# Computed formation energy and density across crystals that contain nitrogen

This table summarizes formation energy and density of 19 crystals that contain nitrogen, as computed at the r2SCAN level with VASP. Whether each of these crystals can be synthesised is not settled by such calculations. Some of them exist only on paper.

| crystal | structure | formation energy (eV/atom) | density (g/cm³) |
|---|---|---|---|
| Hf5C2N3 | R-3m | -1.728 | 13.4 |
| Hf8C3N3 | C2/m | -1.350 | 13.1 |
| ZrRuN2 | R-3m | -0.948 | 8.6 |
| NbMo2N3 | P-6 | -0.708 | 8.2 |
| TiMoN2 | Imm2 | -1.231 | 7.3 |
| Sb3N5 | Imm2 | 0.595 | 6.7 |
| Ti3Nb2N5 | I4/mmm | -1.646 | 6.6 |
| Zr3N4 | R-3m | -1.813 | 6.3 |
| CrFeCo2N4 | Cm | -0.112 | 6.1 |
| YAl2InN4 | C2/m | -1.058 | 6.0 |
| AlGaIn2AsN3 | Amm2 | -0.239 | 5.8 |
| TiVN2 | Pmm2 | -1.452 | 5.8 |
| In2PN | P-4m2 | -0.089 | 5.6 |
| Sc5In2N7 | C2/m | -1.545 | 5.5 |
| Ga5BP2N4 | P3m1 | -0.442 | 5.1 |
| Al2GaSbN2 | Cm | -0.555 | 5.1 |
| YZnSiN3 | Cc | -1.258 | 5.0 |
| YScAl2N4 | P2/m | -1.603 | 4.8 |
| ZnCN2 | I-42d | -0.206 | 3.3 |

We see no systematic dependence of density on formation energy here. A mean density of 9.9 g/cm³ is found for the 3 crystals that contain carbon. The remaining crystals average 6.2 g/cm³.